### Computed band gaps, crystals that contain aluminium

This table holds the band gaps of 9 crystals that contain aluminium, calculated with rVV10 in VASP. The structures were relaxed beforehand with PBE, not with the method used here. The mean atomic mass in the table is not a calculated result. It follows from the formula.

```
crystal,structure,mean atomic mass (u),band gap (eV)
AlGeAsSe,P4/mmm,63.4,0.0
YAl6InO12,P1,27.9,3.3
Ti2AlGa,P4/mmm,48.1,0.0
Zr2NbAl3N6,P3m1,36.7,0.0
Y2Sc3AlN6,C2/m,35.3,0.3
AlBN2,P3m1,16.5,4.3
Ga3AlN4,R-3m,36.5,1.0
Sc2AlGaIn2N6,Cm,41.7,1.6
AlGaPN,Pmm2,35.4,0.0
```

As a rule in this table, a higher mean atomic mass goes together with a smaller band gap. Sc2AlGaIn2N6 and AlGaPN go against this. Sc2AlGaIn2N6 has the higher mean atomic mass of the two, 41.7 u compared with 35.4 u, but its band gap, 1.6 eV, is larger than the 0.0 eV of AlGaPN.